### Table of density of states near the Fermi level, change in volume per atom and distance to the site's neighbours for point defects in crystals that contain platinum

The following table holds calculated density of states near the Fermi level, change in volume per atom and distance to the site's neighbours for 12 point defects in crystals that contain platinum. The calculations used PBEsol and were run in the unnamed code.

```json
[
  {"crystal": "Pt2Bi3", "crystal structure": "P6_3/mmc", "defect": "16.7% Pb", "DOS within 0.4 eV of the Fermi level (states/eV per atom)": 0.502, "change in volume (%)": -0.389, "mean distance to neighbours (Å)": 2.84},
  {"crystal": "NiPtSiGe", "crystal structure": "Pmn2_1", "defect": "Pb-doped, cell of 32 atoms", "DOS within 0.4 eV of the Fermi level (states/eV per atom)": 0.358, "change in volume (%)": 3.441, "mean distance to neighbours (Å)": 2.80},
  {"crystal": "CuPt7", "crystal structure": "Fm-3m", "defect": "Ag-doped, cell of 32 atoms", "DOS within 0.4 eV of the Fermi level (states/eV per atom)": 1.170, "change in volume (%)": 0.871, "mean distance to neighbours (Å)": 2.79},
  {"crystal": "MgPd2Pt5", "crystal structure": "I4/mmm", "defect": "Ag-doped, cell of 32 atoms", "DOS within 0.4 eV of the Fermi level (states/eV per atom)": 0.924, "change in volume (%)": 0.399, "mean distance to neighbours (Å)": 2.78},
  {"crystal": "Ga3Pt2", "crystal structure": "P-3m1", "defect": "Au-doped, cell of 30 atoms", "DOS within 0.4 eV of the Fermi level (states/eV per atom)": 0.222, "change in volume (%)": 0.860, "mean distance to neighbours (Å)": 2.78},
  {"crystal": "Pt2Si", "crystal structure": "P-62m", "defect": "16.7% Ni", "DOS within 0.4 eV of the Fermi level (states/eV per atom)": 0.285, "change in volume (%)": -2.962, "mean distance to neighbours (Å)": 2.70},
  {"crystal": "PtSi", "crystal structure": "Pnma", "defect": "6.25% Ag", "DOS within 0.4 eV of the Fermi level (states/eV per atom)": 0.257, "change in volume (%)": 0.657, "mean distance to neighbours (Å)": 2.70},
  {"crystal": "MnPt", "crystal structure": "P4/mmm", "defect": "V-doped, cell of 32 atoms", "DOS within 0.4 eV of the Fermi level (states/eV per atom)": 0.635, "change in volume (%)": -0.216, "mean distance to neighbours (Å)": 2.69},
  {"crystal": "Pt2Si3", "crystal structure": "P6_3/mmc", "defect": "As-doped, cell of 40 atoms", "DOS within 0.4 eV of the Fermi level (states/eV per atom)": 0.313, "change in volume (%)": 0.700, "mean distance to neighbours (Å)": 2.68},
  {"crystal": "NiPtGe", "crystal structure": "Pmmn", "defect": "25% Cu", "DOS within 0.4 eV of the Fermi level (states/eV per atom)": 0.431, "change in volume (%)": 1.172, "mean distance to neighbours (Å)": 2.67},
  {"crystal": "Fe3Ni4Pd3Pt2", "crystal structure": "P2/m", "defect": "12.5% Cu", "DOS within 0.4 eV of the Fermi level (states/eV per atom)": 0.919, "change in volume (%)": 0.227, "mean distance to neighbours (Å)": 2.62},
  {"crystal": "AgPtBi2", "crystal structure": "P-3m1", "defect": "Si-doped, cell of 36 atoms", "DOS within 0.4 eV of the Fermi level (states/eV per atom)": 0.373, "change in volume (%)": -1.947, "mean distance to neighbours (Å)": 2.54}
]
```

The density of states near the Fermi level does not follow the distance to the site's neighbours in any recognisable way within this table. Averaged over the 4 crystals that contain silicon, the density of states near the Fermi level is 0.303 states/eV per atom. Over the remaining crystals it is 0.647 states/eV per atom. Of the crystals in the table, Ag-doped CuPt7 has the highest density of states near the Fermi level, 1.170 states/eV per atom, and Au-doped Ga3Pt2 the lowest density of states near the Fermi level, 0.222 states/eV per atom. Although the distance to the site's neighbours of Pb-doped NiPtSiGe (2.80 Å) is close to that of Ag-doped CuPt7 (2.79 Å), their densities of states near the Fermi level differ clearly, at 0.358 states/eV per atom and 1.170 states/eV per atom.